Calculations with r2SCAN0 in VASP 6.6.1 give the minimum direct gaps of the 14 crystals that contain cadmium shown in the table. All structures had been relaxed with PBEsol before these calculations were made. The mean atomic mass is not a result of the calculations. It follows directly from the chemical formula.

| crystal | minimum direct gap (eV) | mean atomic mass (u) |
|---|---|---|
| Zn3CdS4 (P-43m) | 4.043 | 55 |
| Zn3CdTe4 (P-43m) | 2.967 | 102 |
| CdPb2Se2S (Immm) | 2.311 | 119 |
| Zn3CdSe4 (P-43m) | 3.173 | 78 |
| ZnCdGeO4 (Imma) | 3.768 | 45 |
| CdPtF6 (R-3) | 5.545 | 53 |
| MgZn2CdO4 (P3m1) | 3.016 | 41 |
| MgCdSe2 (P3m1) | 3.353 | 74 |
| MgCdS2 (P3m1) | 4.071 | 50 |
| CdF2 (fluorite) | 6.976 | 50 |
| Ta2Cd2O7 (Fd-3m) | 5.128 | 64 |
| K2ZnCdSb2 (P-6m2) | 1.629 | 83 |
| ZnCd2Hg2Se5 (Imm2) | 1.719 | 109 |
| CdPbS2 (R-3m) | 2.582 | 96 |

The minimum direct gap ranges from 1.629 eV for K2ZnCdSb2 to 6.976 eV for CdF2. The minimum direct gap and the mean atomic mass tend to run in opposite directions: where the minimum direct gap is larger, the mean atomic mass is usually lower. Compare Ta2Cd2O7 and MgZn2CdO4: the minimum direct gap is 5.128 eV for Ta2Cd2O7 and 3.016 eV for MgZn2CdO4, so Ta2Cd2O7 has the larger minimum direct gap. Its mean atomic mass, however, is higher: 64 u against 41 u. Another counterexample follows from the values for CdPtF6 and ZnCdGeO4. The minimum direct gap is 5.545 eV for CdPtF6 and 3.768 eV for ZnCdGeO4, and the mean atomic mass is 53 u for CdPtF6 and 45 u for ZnCdGeO4, so CdPtF6 has the larger minimum direct gap but its mean atomic mass is higher. For the 7 entries that contain zinc, the minimum direct gap averages 2.902 eV. For all other entries it averages 4.281 eV. Consider Zn3CdS4 4.043 eV, Zn3CdSe4 3.173 eV, Zn3CdTe4 2.967 eV. Only one element is exchanged, each time for the next one down the group, and the minimum direct gap falls every time. These results say nothing about whether each crystal can be made, and some of the crystals are known only from calculations.